## Formation energy and mean nearest-neighbour distance of crystals of space group Amm2

We calculated formation energy and mean nearest-neighbour distance for 8 crystals of space group Amm2 with MS-PBEl, using VASP 6.6.1, and put the results in the table below. The mean atomic mass is fixed by the formula alone and isn't an output of the calculations.

```
crystal     formation energy (eV/atom)  mean nearest-neighbour distance (Å)  mean atomic mass (u)
Zr5HfAl2N2                       -0.98                                2.392                 71.66
V2Si3Ge                          -0.30                                2.567                 43.13
Ga4Sb3As                         -0.16                                2.583                 89.89
Al4Sb3As                         -0.26                                2.593                 68.52
Mo2Si3Ge                         -0.37                                2.606                 58.13
W2Si3Ge                          -0.19                                2.613                 87.43
Ta2Si3Ge                         -0.30                                2.694                 86.46
In4Sb3As                         -0.13                                2.759                112.44
```

There's a general trend here: the higher the formation energy, the higher the mean atomic mass, more or less. It doesn't hold for V2Si3Ge compared with Zr5HfAl2N2. Its formation energy is higher (-0.30 eV/atom against -0.98 eV/atom), yet its mean atomic mass, at 43.13 u, is lower than that of Zr5HfAl2N2, at 71.66 u.

Of all the crystals listed, In4Sb3As comes out with the highest formation energy, -0.13 eV/atom, while Zr5HfAl2N2 has the lowest, -0.98 eV/atom. Look at Al4Sb3As -0.26 eV/atom, Ga4Sb3As -0.16 eV/atom, In4Sb3As -0.13 eV/atom. Only one element changes, going down the group, and formation energy goes up steadily.